Let us work through a set of 12 films with (11-20) faces. Their work function, mean nearest-neighbour distance and band gap were calculated with GPAW at the PBEsol level and are listed below.

| crystal | crystal structure | film | work function (eV) | mean nearest-neighbour distance (Å) | band gap (eV) |
|---|---|---|---|---|---|
| Bi(11-20) | – | 9 Å, Bi at the surface | 4.02 | 3.025 | 0.0 |
| InBi(11-20) | – | 9 Å, In at the surface | 4.06 | 3.065 | 0.0 |
| IrRu(11-20) | R-3m | 5.4 Å | 4.89 | 2.537 | 0.0 |
| TaP(11-20) | WC type | 11.5 Å | 4.22 | 2.491 | 0.0 |
| CoAg(11-20) | R-3m | 5.3 Å | 4.39 | 2.437 | 0.0 |
| Li2AlGa2As(11-20) | P3m1 | 6.4 Å | 4.23 | 2.644 | 0.0 |
| Si3Ge4C(11-20) | P3m1 | 7.5 Å | 4.57 | 2.215 | 0.0 |
| Sc2Al3B10(11-20) | – | 8 Å, Sc at the surface | 3.80 | 1.899 | 0.0 |
| Co2NiSi6(11-20) | P-3m1 | 3.8 Å | 4.78 | 2.280 | 0.0 |
| Hf3Ta2W5C5(11-20) | – | 8 Å, Ta at the surface | 3.93 | 2.100 | 0.0 |
| Si2C(11-20) | P3m1 | 9.6 Å | 4.42 | 1.937 | 0.0 |
| CaSi2(11-20) | – | 8 Å, Ca at the surface | 3.87 | 2.624 | 0.0 |

If we sort the crystals by work function, the mean nearest-neighbour distance values come out in no recognisable order.